Crystals that contain indium compared by bulk modulus and mean nearest-neighbour distance

We calculated the bulk modulus and mean nearest-neighbour distance for 12 crystals that contain indium with SevenNet-l3i5 in SevenNet 0.13.0, and the results are listed below.

```
crystal,structure,bulk modulus (GPa),mean nearest-neighbour distance (Å)
In4SbAsP2,Pmm2,47,2.650
Zn3Al2GaIn3O12,Cm,159,1.973
ZnAlInO4,Imma,160,1.993
Al2GaInS6,R3,88,2.432
Ga4In4SbAs6P,Pm,50,2.548
Sc2GaInSi4O14,C2,153,1.720
AlGaIn2S6,R3,81,2.462
ScGa2InO6,P-3m1,171,2.001
ScGaInN3,P3m1,185,2.242
InNi3,I4/mmm,152,2.613
GaIn2Te2Se,P3m1,43,2.992
AlGaInN3,P2_1,159,1.961
```

The largest mean nearest-neighbour distance belongs to GaIn2Te2Se (2.992 Å), and the smallest to Sc2GaInSi4O14 (1.720 Å). As a general tendency, the bulk modulus is lower where the mean nearest-neighbour distance is larger. ScGaInN3 and Sc2GaInSi4O14 go against this. With 2.242 Å, ScGaInN3 has the larger mean nearest-neighbour distance (for Sc2GaInSi4O14 it is 1.720 Å), but the bulk modulus of ScGaInN3, 185 GPa, is higher than that of Sc2GaInSi4O14, 153 GPa. A similar mean nearest-neighbour distance does not mean a similar bulk modulus: In4SbAsP2 and InNi3 have 2.650 Å and 2.613 Å, but 47 GPa and 152 GPa.